Maximum atomic spin moment and distance to the site's neighbours across a set of point defects in crystals that contain indium

The table lists 7 point defects in crystals that contain indium together with their maximum atomic spin moment and distance to the site's neighbours, as calculated with r2SCAN in the unnamed plane-wave code.

| crystal | crystal structure | defect | max. spin moment of an atom (μB) | mean distance to neighbours (Å) |
|---|---|---|---|---|
| MgIn2S4 | spinel | Na-doped, cell of 28 atoms | 0.119 | 2.613 |
| InGaZnO4 | R3m | V-doped, cell of 28 atoms | 1.688 | 2.072 |
| CuInS2 | I-42d | Ta-doped, cell of 32 atoms | 0.972 | 2.393 |
| InN | wurtzite | 6.25% Mn | 3.373 | 1.992 |
| InCuSe2 | I-42d | Ru-doped, cell of 32 atoms | 0.859 | 2.425 |
| InSb | zinc blende | Ta-doped, cell of 32 atoms | 1.206 | 2.742 |
| In2Ge2O7 | Fd-3m | Ga-doped, cell of 44 atoms | 0.075 | 1.961 |

Ta-doped InSb comes out on top for distance to the site's neighbours with 2.742 Å, while Ga-doped In2Ge2O7 sits at the bottom with 1.961 Å. The distance to the site's neighbours and the maximum atomic spin moment don't seem to be connected in any clear way here. With a distance to the site's neighbours of 1.992 Å for InN with 6.25% Mn and 1.961 Å for Ga-doped In2Ge2O7, the two are close, yet the maximum atomic spin moment is 3.373 μB for InN with 6.25% Mn and 0.075 μB for Ga-doped In2Ge2O7.